**The surface energy and work function of films with (11-20) faces that contain arsenic from calculation**

The table that follows gives calculated values of surface energy and work function for 12 films with (11-20) faces that contain arsenic. All calculations were run in VASP with PBE.

```
crystal,crystal structure,film,surface energy (J/m²),work function (eV)
GaAs(11-20),NiAs type,3.8 Å,0.160,5.4
B2SbAs(11-20),P3m1,5.3 Å,1.024,5.3
ZnGeAsP(11-20),R3m,6.0 Å,0.495,5.2
Cr2SbAs(11-20),P-6m2,3.8 Å,0.645,5.0
CoNiAs2(11-20),P-3m1,7.2 Å,0.986,5.0
NiAs(11-20),NiAs type,9.1 Å,0.876,4.9
As(11-20),R-3m,13.3 Å,0.650,4.8
InBBiAs(11-20),R3m,6.2 Å,0.400,4.6
Ta2AsP(11-20),P-6m2,6.7 Å,2.154,4.4
TaNbAsP(11-20),P3m1,6.7 Å,2.126,4.4
NaCuAs(11-20),P6_3/mmc,6.1 Å,0.765,4.2
Ba2AuPtAs2(11-20),P-6m2,4.5 Å,0.559,3.3
```

Across these crystals, surface energy and work function appear to vary independently of one another. No crystal in the table exceeds GaAs(11-20) in work function (5.4 eV), and none falls below Ba2AuPtAs2(11-20) (3.3 eV).